This brief covers 10 aluminium vacancies. The outward shift of the neighbours, defect formation energy, density of states near the Fermi level and maximum shift of a host atom in the table come from my PBE calculations in Quantum ESPRESSO.

```
crystal    crystal structure                                                                             defect  mean outward shift of neighbours (Å)  defect formation energy (eV)  DOS within 0.4 eV of the Fermi level (states/eV per atom)  max. shift of a host atom (Å)
TiAl                 WC type                                                       Al vacancy, cell of 35 atoms                                  0.01                           1.9                                                      1.129                          0.022
Ti4AlGeC2              P-6m2             Al vacancy, −1.2% biaxial strain in the (0001) plane, cell of 31 atoms                                  0.00                           3.0                                                      0.520                          0.023
TiAlNi2              Heusler                                                       Al vacancy, cell of 31 atoms                                  0.00                           3.2                                                      0.809                          0.039
Ti2NbAl5                Pmm2  Al vacancy (site 3 of 5), −3% biaxial strain in the (100) plane, cell of 31 atoms                                 -0.03                           1.6                                                      0.596                          0.071
Al3Co                 P4/mmm                                        Al vacancy (13-fold site), cell of 31 atoms                                 -0.03                           1.6                                                      0.517                          0.072
Nb2AlC              P6_3/mmc                                                       Al vacancy, cell of 31 atoms                                 -0.01                           3.2                                                      0.470                          0.074
AlCuPt2                 Pmmm                Al vacancy, +1% biaxial strain in the (100) plane, cell of 31 atoms                                 -0.01                           3.0                                                      0.327                          0.107
BaAlGe                 P-6m2                                                       Al vacancy, cell of 23 atoms                                 -0.10                           0.9                                                      0.552                          0.136
Al3Ni2                 P-3m1                                        Al vacancy (11-fold site), cell of 29 atoms                                 -0.04                           2.0                                                      0.373                          0.146
SrAl4                 I4/mmm                                         Al vacancy (4-fold site), cell of 24 atoms                                 -0.26                           0.8                                                      0.337                          0.263
```

Where the maximum shift of a host atom is larger, the outward shift of the neighbours is usually smaller. Compare the Al vacancy in Nb2AlC with the Al vacancy in Ti2NbAl5: the Al vacancy in Nb2AlC has the larger maximum shift of a host atom (0.074 Å versus 0.071 Å), but an outward shift of the neighbours (-0.01 Å) that is larger than that of the Al vacancy in Ti2NbAl5 (-0.03 Å). I find another exception in the Al vacancy in AlCuPt2 and the Al vacancy in Al3Co: the Al vacancy in AlCuPt2 has the larger maximum shift of a host atom of the two (0.107 Å versus 0.072 Å) and still shows a larger outward shift of the neighbours (-0.01 Å versus -0.03 Å).

All defects are neutral. Their energies refer to atoms exchanged with the pure elements.